This table holds calculated densities of states near the Fermi level for 8 crystals that contain hafnium. The method is r2SCAN+rVV10, the program VASP 6.6.1. All structures had first been relaxed, using PBEsol. The mean atomic mass follows directly from each formula.

| crystal | mean atomic mass (u) | DOS within 0.2 eV of the Fermi level (states/eV per atom) |
|---|---|---|
| HfVB2 (Pmc2_1) | 62.8 | 0.35 |
| HfMoSi4 (F222) | 64.5 | 0.27 |
| Hf2TiCN2 (P-3m1) | 74.1 | 0.32 |
| Hf2NbN3 (P-3m1) | 82.0 | 0.30 |
| HfRuWN3 (I4mm) | 84.2 | 0.47 |
| Hf4WC5 (R-3m) | 95.8 | 0.17 |
| HfN (rock salt) | 96.2 | 0.29 |
| HfCo (CsCl type) | 118.7 | 0.41 |

Of all entries, HfRuWN3 has the highest density of states near the Fermi level (0.47 states/eV per atom) and Hf4WC5 the lowest (0.17 states/eV per atom). No clear link between mean atomic mass and density of states near the Fermi level appears in these data.